**Calculated longitudinal speed of sound and Poisson's ratio for crystals of space group P-3m1 that contain cobalt**

The table below lists the longitudinal speed of sound and Poisson's ratio of 10 crystals of space group P-3m1 that contain cobalt. All values were calculated with PET-OMat-S in UPET 0.3.1.

\begin{tabular}{lrr}
\hline
crystal & longitudinal speed of sound (km/s) & Poisson's ratio \\
\hline
AlFe2Co3 & 6.4 & 0.2845 \\
CoRu4 & 6.4 & 0.2545 \\
Co3B & 5.9 & 0.3552 \\
Ta2NbCo9 & 5.7 & 0.2722 \\
FeCoNi2 & 5.7 & 0.2938 \\
AlCo2Ge2 & 5.7 & 0.2978 \\
Fe2Co3Ge & 5.5 & 0.3134 \\
Sc3CoCu2 & 5.3 & 0.3170 \\
In3Co2Ni & 4.3 & 0.3447 \\
CoPtTe2 & 3.6 & 0.3875 \\
\hline
\end{tabular}

- Of the crystals listed, CoPtTe2 has the highest Poisson's ratio, at 0.3875, and CoRu4 has the lowest Poisson's ratio, at 0.2545.
- As a rule, crystals with a higher longitudinal speed of sound have a lower Poisson's ratio, though the tendency is not strict.
- Co3B and Fe2Co3Ge show an exception. The longitudinal speed of sound is higher for Co3B (5.9 km/s, against 5.5 km/s for Fe2Co3Ge), yet the Poisson's ratio of Co3B is higher: 0.3552 against 0.3134.